Table of calculated maximum atomic spin moment, distance to the site's neighbours and maximum gap near the Fermi level for point defects in crystals that contain indium

The following table summarizes the maximum atomic spin moment, distance to the site's neighbours and maximum gap near the Fermi level calculated for 9 point defects in crystals that contain indium, where every calculation used r2SCAN in the unnamed code.

```
crystal    crystal structure                      defect  max. spin moment of an atom (μB)  mean distance to neighbours (Å)  max. gap near the Fermi level (eV)
ScAlIn2O6                 R3  Zn-doped, cell of 40 atoms                              0.12                             2.08                                3.11
InAgO2                  R-3m  Zn-doped, cell of 28 atoms                              0.07                             2.13                                0.83
InGaZnO4                 R3m   N-doped, cell of 28 atoms                              0.49                             2.14                                1.40
In2O3                   R-3c                    3.57% Li                              0.21                             2.27                                1.76
MgInAg2F7               Imma  Hg-doped, cell of 44 atoms                              0.35                             2.32                                1.75
CrIn2TeO8               Cmmm  Br-doped, cell of 24 atoms                              2.30                             2.32                                0.75
GaInO3              P6_3/mmc                    16.7% Pb                              0.20                             2.34                                1.07
InAs             zinc blende                    6.25% Nb                              1.24                             2.56                                0.36
In4SeS5                   C2  Cd-doped, cell of 40 atoms                              0.14                             2.70                                0.75
```

- Across the table, the distance to the site's neighbours generally runs opposite to the maximum gap near the Fermi level: where the maximum gap near the Fermi level is larger, the distance to the site's neighbours is usually smaller.
- Not all pairs follow the trend. For Hg-doped MgInAg2F7, the maximum gap near the Fermi level is larger than for Zn-doped InAgO2 (1.75 eV against 0.83 eV), while the distance to the site's neighbours of Hg-doped MgInAg2F7 (2.32 Å) is larger than that of Zn-doped InAgO2 (2.13 Å).
- Among the crystals in the table, Cd-doped In4SeS5 has the largest distance to the site's neighbours (2.70 Å), whereas Zn-doped ScAlIn2O6 has the smallest (2.08 Å).